Crystals of space group P-4m2 that contain bismuth: mean nearest-neighbour distance and lattice parameter c

CP2K 2026.2 was used with PBE to calculate mean nearest-neighbour distance and lattice parameter c. The calculations cover 7 crystals of space group P-4m2 that contain bismuth. The table below gives the results.

| crystal | mean nearest-neighbour distance (Å) | c (Å) |
|---|---|---|
| BiSbO4 | 2.2430 | 5.773 |
| Al2BiSb | 2.7365 | 6.338 |
| AlBiSb2 | 2.8102 | 7.031 |
| InBiSb2 | 2.9550 | 7.003 |
| AlGaBi2 | 2.7911 | 6.413 |
| NbBiO4 | 2.1532 | 5.886 |
| TaBiO4 | 2.1471 | 5.896 |

In this table, a larger mean nearest-neighbour distance tends to go with a larger lattice parameter c. The tendency has exceptions. The tendency does not hold for every pair. For BiSbO4, the mean nearest-neighbour distance is larger than for TaBiO4 (2.2430 Å and 2.1471 Å), but the lattice parameter c is smaller (5.773 Å and 5.896 Å). The mean lattice parameter c is 5.852 Å for the 3 crystals that contain oxygen and 6.696 Å for all others. The largest lattice parameter c in the table is that of AlBiSb2, 7.031 Å. The smallest is that of BiSbO4, 5.773 Å.